**Crystals of space group R3m and their minimum optical phonon frequency and elastic constant C44**

I calculated the minimum optical phonon frequency and elastic constant C44 of 14 crystals of space group R3m with PET-OMat-S, running UPET, and set out the values in the table below.

```
crystal,min. optical phonon at Γ (cm⁻¹),C44 (GPa)
Nb3Mn3Al2,116.92,58.20
V2Ni9W,104.56,70.47
Ga2CS,97.18,36.87
Ti2AlPd2P,94.54,43.11
Si9C,85.23,57.95
LiMn2NiSb2,64.22,28.20
Al5NiPt,50.84,33.79
BaZn2Ni,48.88,7.69
Mg5SeS4,42.33,15.57
Al4CdAs4S,40.84,30.04
SiGeSn3,29.44,24.30
Cu5TeSe2S2,24.39,9.72
BeCd4Te4Se,21.91,13.72
Mg2Hg2TeSe3,18.45,11.40
```

Looking down the table, I see that the crystals with a higher minimum optical phonon frequency mostly show a higher elastic constant C44 too. A counterexample: BaZn2Ni (minimum optical phonon frequency 48.88 cm⁻¹, elastic constant C44 7.69 GPa) and SiGeSn3 (minimum optical phonon frequency 29.44 cm⁻¹, elastic constant C44 24.30 GPa). The minimum optical phonon frequency of BaZn2Ni is higher, yet its elastic constant C44 is lower. The minimum optical phonon frequency ranges from 18.45 cm⁻¹ for Mg2Hg2TeSe3 to 116.92 cm⁻¹ for Nb3Mn3Al2.